## Calculated substitution energy, change in volume per atom and maximum gap near the Fermi level of silicon-doped crystals

The table lists the substitution energy, change in volume per atom and maximum gap near the Fermi level of 7 silicon-doped crystals, calculated with LDA in the unnamed code.

```
crystal     crystal structure                                                              defect  substitution energy (eV)  change in volume (%)  max. gap near the Fermi level (eV)
InGaZnO4                  R3m                                          Si-doped, cell of 28 atoms                     -1.09                -0.334                               1.369
H4NF                   P6_3mc                                          Si-doped, cell of 36 atoms                      7.03                 9.010                               4.561
AlGa3P4                 P-43m                                          Si-doped, cell of 32 atoms                      1.28                -0.797                               1.344
Sc2InN3                 P-3m1  Si-doped, +3% biaxial strain in the (0001) plane, cell of 24 atoms                      0.01                -1.667                               0.589
Al3GaO6                    R3                                          Si-doped, cell of 40 atoms                      1.55                 0.430                               4.927
ScAlGaInO6                 R3                                          Si-doped, cell of 40 atoms                      2.63                 0.103                               3.076
InPS4                     I-4                                          Si-doped, cell of 30 atoms                      0.01                -0.154                               2.169
```

The change in volume per atom mostly rose with the substitution energy across the table. An exception appeared between Si-doped AlGa3P4 and Si-doped InPS4. The substitution energy was 1.28 eV for Si-doped AlGa3P4 and 0.01 eV for Si-doped InPS4, but the change in volume per atom was -0.797 % and -0.154 %, so the change in volume per atom of Si-doped AlGa3P4 was smaller. Of all entries, Si-doped H4NF gave the highest substitution energy (7.03 eV) and Si-doped InGaZnO4 the lowest (-1.09 eV). The 4 crystals that contain indium had a mean substitution energy of 0.39 eV. The others had a mean of 3.29 eV. Each defect was neutral. Its energy was referenced to the pure elements, with which atoms were exchanged.